### Change in volume per atom and distance to the site's neighbours of point defects in crystals that contain tellurium

Listed below are the change in volume per atom and distance to the site's neighbours of 10 point defects in crystals that contain tellurium. All values were obtained from LDA calculations in CP2K 2026.2.

| crystal | crystal structure | defect | change in volume (%) | mean distance to neighbours (Å) |
|---|---|---|---|---|
| K4TeSe | R-3m | 25% I | 5.31 | 3.5844 |
| Sb2Te2Se | R-3m | 7.14% P, +2% biaxial strain in the (0001) plane | −1.33 | 2.6526 |
| CdHgTeS | Cm | 25% Ga, +1.5% biaxial strain in the (11-20) plane | −0.43 | 2.5634 |
| Sb2Te2S | R3m | 25% Bi, +1.2% biaxial strain in the (0001) plane | −1.72 | 3.1235 |
| Ge2TeSe | Cm | 25% Bi, −1% biaxial strain in the (010) plane | −0.33 | 2.9054 |
| Zn5CdTeSe5 | Cm | 10% Cu | −1.12 | 2.3795 |
| TeS3 | Im-3m | Se-doped, cell of 32 atoms | −1.38 | 2.6035 |
| Te | P3_221 | 11.1% Bi, +1.6% biaxial strain in the (0001) plane | −3.26 | 3.0518 |
| Ge4SnTe4S | R3m | Se-doped, cell of 30 atoms | −1.04 | 2.8712 |
| Zn3Hg3Te5S | P3m1 | 11.1% Cu | −1.06 | 2.5486 |

No clear relation between the distance to the site's neighbours and the change in volume per atom is apparent in this table. Of the crystals in the table, K4TeSe with 25% I has the largest distance to the site's neighbours (3.5844 Å) and Zn5CdTeSe5 with 10% Cu the smallest distance to the site's neighbours (2.3795 Å).